The table below lists the calculated outward shift of the neighbours, defect formation energy and maximum shift of a host atom of 8 oxygen vacancies in crystals that contain oxygen. All values were obtained with SevenNet-l3i5 in SevenNet 0.13.0.

| crystal | crystal structure | defect | mean outward shift of neighbours (Å) | defect formation energy (eV) | max. shift of a host atom (Å) |
|---|---|---|---|---|---|
| Y2TaNbO8 | C2 | O vacancy (site 1 of 4), cell of 23 atoms | 0.0 | 6.1 | 0.168 |
| Zr2SiGeO8 | I-4 | O vacancy (next to 1 Si), cell of 23 atoms | -0.2 | 5.7 | 0.215 |
| K2TaNbO6 | Pm | O vacancy (site 5 of 5), cell of 29 atoms | 0.2 | 5.2 | 0.316 |
| ZrHfTi2O8 | C222 | O vacancy (next to 2 Ti and 1 Zr), cell of 35 atoms | 0.3 | 4.5 | 0.303 |
| MgZn2O3 | Imm2 | O vacancy (site 1 of 3), +1% biaxial strain in the (100) plane, cell of 29 atoms | -0.2 | 4.0 | 0.241 |
| Sr2TiRuO6 | I4/m | O vacancy (site 2 of 2), cell of 29 atoms | 0.1 | 3.7 | 0.189 |
| IrRuO4 | P-42_1m | O vacancy (next to 2 Ir and 1 Ru), cell of 23 atoms | -0.1 | 3.5 | 0.101 |
| Sn3PbO8 | Cmmm | O vacancy (site 1 of 3), cell of 23 atoms | 0.0 | 2.3 | 0.483 |

Knowing the defect formation energy of one of these crystals says little about its maximum shift of a host atom. These energies describe neutral defects, where atoms are exchanged with the pure elements.